We calculated the band gap, lattice parameter c and mean nearest-neighbour distance of 9 crystals of space group I-42d that contain sulfur with PBE, using VASP 6.6.1. The results are shown in the table below. The mean atomic mass is not a result of the calculations. It follows directly from the chemical formula.

```
crystal  mean atomic mass (u)  band gap (eV)  c (Å)  mean nearest-neighbour distance (Å)
La2PbS4                    88           2.15   8.78                                2.923
SnS2                       61           1.92   9.86                                2.432
AlAgS2                     50           1.88  10.50                                2.351
La2CdS4                    74           1.77   9.01                                2.752
CdZnS2                     60           1.41  11.25                                2.415
ZnBi2S4                    87           1.31   8.32                                2.495
GaCuS2                     49           0.69  10.63                                2.316
VS2                        38           0.00   9.93                                2.214
CuInS2                     61           0.00  11.24                                2.378
```

The lattice parameter c spans a range from 8.32 Å for ZnBi2S4 up to 11.25 Å for CdZnS2. These are the smallest and largest values in the table. Comparing any two crystals in the table, the one with the higher mean atomic mass will usually have the smaller lattice parameter c. This is a general pattern rather than a rule without exceptions. We can see an exception when we compare CdZnS2 with VS2. CdZnS2 has the higher mean atomic mass (60 u against 38 u), and yet its lattice parameter c of 11.25 Å is larger than the 9.93 Å of VS2.